# A computational survey of minimum direct gap and effective electron mass in crystals that contain lanthanum

The following table summarizes calculated minimum direct gap and effective electron mass for 11 crystals that contain lanthanum. The calculations employed PBEsol as implemented in CP2K 2026.2. Prior to these calculations, all structures had been relaxed using PBE. Values of the mean atomic mass follow from the formula of each crystal and are not calculation results.

```
crystal    structure  minimum direct gap (eV)  mean atomic mass (u)  electron mass (mₑ)
LaLuO3          P3m1                    4.250                  72.4               0.900
LaHf2AgO6     P4/mmm                    1.748                  70.0               0.402
LaScBi2O6         R3                    3.004                  69.8               0.966
LaAlBi2O6         R3                    2.749                  68.0               0.833
LaLuTa2O8         P2                    4.163                  67.0               1.989
LaYO3           Pnma                    4.712                  55.2               1.951
LaLuNb2O8         C2                    3.666                  52.3               1.406
LaScO3          P3m1                    3.583                  46.4               0.934
LaYNb2O8          C2                    3.703                  45.1               1.296
LaTi2AgO6     P4/mmm                    2.040                  43.9               0.594
LaScNb2O8         C2                    3.358                  41.5               1.307
```

The effective electron mass generally follows the minimum direct gap, being larger in crystals whose minimum direct gap is larger. A counterexample is given by LaLuO3 and LaScNb2O8. With a minimum direct gap of 4.250 eV, LaLuO3 exceeds LaScNb2O8 (3.358 eV) in this respect, but its effective electron mass, 0.900 mₑ, is smaller than the 1.307 mₑ found for LaScNb2O8.

It should be borne in mind that such calculations do not indicate whether every crystal listed can be made. Some are known only on paper.